Values of distance to the site's neighbours and change in volume per atom are given for 13 point defects in crystals that contain germanium. All were obtained from PBE calculations performed with VASP.

\begin{tabular}{lrrrr}
\hline
crystal & crystal structure & defect & mean distance to neighbours (Å) & change in volume (\%) \\
\hline
Si4Ge3C & P-43m & Al-doped, cell of 32 atoms & 2.0797 & 0.544 \\
Si3Ge2 & R3m & 16.7\% B & 2.1847 & -7.842 \\
Si2GeN4 & P2\_1/m & 6.25\% S & 2.2304 & 5.345 \\
Si2Ge3 & R3m & 5.56\% P & 2.4003 & -0.575 \\
Si2Ge3Sn & P3m1 & 16.7\% P & 2.4597 & -1.424 \\
Si5Ge6Sn & P-4m2 & 10\% Al & 2.4794 & 0.918 \\
SiGe2Pb & R3m & 25\% Ga & 2.4920 & -4.999 \\
Si11Ge & P-4m2 & 9.09\% Al & 2.4930 & 2.260 \\
Si2Ge2Sn & R3m & 25\% Ga & 2.5035 & -0.089 \\
Pd4SiGe & P-6 & Zn-doped, cell of 36 atoms & 2.6453 & -0.034 \\
SiGeSn2 & Pmm2 & 6.25\% As & 2.6567 & -0.597 \\
SiGe & P3m1 & Bi-doped, cell of 32 atoms & 2.6688 & 2.735 \\
NbGe2 & P6\_222 & 16.7\% Ta & 2.8146 & -0.081 \\
\hline
\end{tabular}

The largest and smallest values of the distance to the site's neighbours are those of NbGe2 with 16.7% Ta (2.8146 Å) and Al-doped Si4Ge3C (2.0797 Å). For these crystals, the distance to the site's neighbours and the change in volume per atom appear unrelated. Si5Ge6Sn with 10% Al and SiGe2Pb with 25% Ga have nearly the same distance to the site's neighbours (2.4794 Å and 2.4920 Å) but clearly different values of change in volume per atom (0.918 % and -4.999 %).